Calculated band gap and ionisation energy of films that contain selenium

The table below gives the band gap and ionisation energy of 6 films that contain selenium, all calculated with AM05 in SIESTA 5.4.2. Before these calculations, the structures were relaxed with r2SCAN.

| crystal | crystal structure | film | band gap (eV) | ionisation energy (eV) |
|---|---|---|---|---|
| RuSe2(001) | Pa-3 | 9.0 Å | 0.59 | 4.76 |
| Cd5SeS4(11-20) | R3m | 4.2 Å | 2.39 | 5.82 |
| Pb3TeSe2(010) | C2/c | 19.8 Å | 0.41 | 4.55 |
| In2CuAsSe2(100) | I-4m2 | 4.2 Å | 0.63 | 4.71 |
| MnZn4Se5(11-20) | R3m | 4.1 Å | 1.21 | 5.25 |
| Zn2Cd3Se2S3(11-20) | R3m | 4.0 Å | 2.58 | 6.00 |

The band gap ranges from 0.41 eV for Pb3TeSe2(010) to 2.58 eV for Zn2Cd3Se2S3(11-20). Crystals with a larger band gap tend to have a higher ionisation energy as well, although the relation is not strict. The tendency does not hold for In2CuAsSe2(100) and RuSe2(001). With a band gap of 0.63 eV, In2CuAsSe2(100) exceeds RuSe2(001) (0.59 eV), while its ionisation energy of 4.71 eV is lower than the 4.76 eV of RuSe2(001).